Table of effective electron mass, density and formation energy for crystals of three elements

The following values of effective electron mass, density and formation energy for 9 crystals of three elements are calculated, not measured. The calculations used PBEsol+D3(BJ) as implemented in GPAW 26.7.0.

```
crystal	structure	electron mass (mₑ)	density (g/cm³)	formation energy (eV/atom)
KCdF3	cubic perovskite	0.4	4.206	-2.41
Na5Li3O4	P-43m	0.4	2.381	-1.45
ZnSnO2	I4mm	0.2	5.784	-1.36
Al5GaN6	P31m	0.3	3.780	-1.35
GaInS2	P-6m2	0.1	4.586	-0.65
GaInS2	R3m	0.1	4.610	-0.65
ZnHgS2	R3m	0.1	6.344	-0.54
CsSnAs	P6_3mc	0.2	5.460	-0.43
B4PN3	P-6m2	0.1	2.369	-0.26
```

As a rule, though not always, a larger effective electron mass comes with a lower formation energy. Compare CsSnAs and GaInS2 (P-6m2): the effective electron mass is larger for CsSnAs (0.2 mₑ as opposed to 0.1 mₑ), yet the formation energy of CsSnAs is higher, at -0.43 eV/atom against -0.65 eV/atom. Among the 3 crystals that contain sulfur, the formation energy averages -0.61 eV/atom. Among the remaining crystals it averages -1.21 eV/atom.